### Calculated maximum zone-centre phonon frequency without LO shift and minimum optical phonon frequency for crystals that contain gallium

For 11 crystals that contain gallium, we calculated the maximum zone-centre phonon frequency without LO shift and minimum optical phonon frequency with MACE-MPA-0 in MACE, and the results are listed in the table.

```json
[
  {"crystal": "SrGaIn", "structure": "Pnma", "max. phonon at Γ, no LO shift (cm⁻¹)": 158.8, "min. optical phonon at Γ (cm⁻¹)": 47.7},
  {"crystal": "BaAlGaTe4", "structure": "I222", "max. phonon at Γ, no LO shift (cm⁻¹)": 296.7, "min. optical phonon at Γ (cm⁻¹)": 32.1},
  {"crystal": "La2AlGaSe6", "structure": "P4/mmm", "max. phonon at Γ, no LO shift (cm⁻¹)": 306.0, "min. optical phonon at Γ (cm⁻¹)": -89.1},
  {"crystal": "Ga4Sb2AsP", "structure": "Ama2", "max. phonon at Γ, no LO shift (cm⁻¹)": 341.8, "min. optical phonon at Γ (cm⁻¹)": 49.0},
  {"crystal": "Mn6GaInC2", "structure": "P4/mmm", "max. phonon at Γ, no LO shift (cm⁻¹)": 582.1, "min. optical phonon at Γ (cm⁻¹)": 105.8},
  {"crystal": "AlGaIn2O4", "structure": "P-3m1", "max. phonon at Γ, no LO shift (cm⁻¹)": 585.3, "min. optical phonon at Γ (cm⁻¹)": 43.0},
  {"crystal": "CsGaRe2O6", "structure": "P4/mmm", "max. phonon at Γ, no LO shift (cm⁻¹)": 659.2, "min. optical phonon at Γ (cm⁻¹)": 83.9},
  {"crystal": "GaPb2SbO6", "structure": "P4/mmm", "max. phonon at Γ, no LO shift (cm⁻¹)": 675.2, "min. optical phonon at Γ (cm⁻¹)": -66.1},
  {"crystal": "LaAlGa2O6", "structure": "R3", "max. phonon at Γ, no LO shift (cm⁻¹)": 675.8, "min. optical phonon at Γ (cm⁻¹)": 111.3},
  {"crystal": "YAl2Ga5O12", "structure": "R3", "max. phonon at Γ, no LO shift (cm⁻¹)": 687.5, "min. optical phonon at Γ (cm⁻¹)": 115.9},
  {"crystal": "GaAl3N4", "structure": "P3m1", "max. phonon at Γ, no LO shift (cm⁻¹)": 823.1, "min. optical phonon at Γ (cm⁻¹)": 126.8}
]
```

As a rule, the crystals with a higher maximum zone-centre phonon frequency without LO shift also have a higher minimum optical phonon frequency, though the rule is not strict. A counterexample is GaPb2SbO6, which has a higher maximum zone-centre phonon frequency without LO shift than Ga4Sb2AsP (675.2 cm⁻¹ against 341.8 cm⁻¹) and still a minimum optical phonon frequency that is lower (-66.1 cm⁻¹ against 49.0 cm⁻¹). If we sort the table by minimum optical phonon frequency, GaAl3N4 comes out on top with 126.8 cm⁻¹ and La2AlGaSe6 at the bottom with -89.1 cm⁻¹. Take GaPb2SbO6 and LaAlGa2O6. Their maximum zone-centre phonon frequencies without LO shift are close, 675.2 cm⁻¹ and 675.8 cm⁻¹, while their minimum optical phonon frequencies are clearly apart, -66.1 cm⁻¹ and 111.3 cm⁻¹. A word on the signs in the phonon table: by convention, imaginary frequencies are listed as negative numbers, and any such mode means that the structure is not stable in this form.